For 7 crystals that contain oxygen, we calculated the band gap and maximum atomic spin moment with BLYP, using Quantum ESPRESSO 7.5. The results are collected in the table that follows. These calculations start from structures that had already been relaxed, using r2SCAN rather than the method applied here. The mean atomic mass was not computed in the calculations but derived from the formula.

| crystal | mean atomic mass (u) | band gap (eV) | max. spin moment of an atom (μB) |
|---|---|---|---|
| FeRuBi2O6 (Cm) | 67.1 | 0.00 | 3.529 |
| ZrFePbBiO6 (Imm2) | 65.9 | 0.81 | 3.568 |
| ZrTiFe2Pb2Bi2O12 (C2) | 63.8 | 0.74 | 3.537 |
| TiFePbBiO6 (Imm2) | 61.6 | 0.70 | 3.509 |
| TaVO4 (I4_1md) | 49.3 | 0.00 | 1.475 |
| CoRh2O4 (spinel) | 47.0 | 0.40 | 2.218 |
| VO (P-62m) | 33.5 | 0.00 | 0.860 |

There is a general tendency in the table for a larger band gap to go along with a larger maximum atomic spin moment. One exception is CoRh2O4. Its band gap of 0.40 eV is larger than the 0.00 eV of FeRuBi2O6, but its maximum atomic spin moment, at 2.218 μB, is smaller than that of FeRuBi2O6, at 3.529 μB. The 3 crystals that contain lead have a mean band gap of 0.75 eV, while the rest average 0.10 eV.

Band gaps calculated with BLYP are usually smaller than measured ones. Calculations of this kind do not show whether all of these crystals can actually be made, and some of them exist only on paper.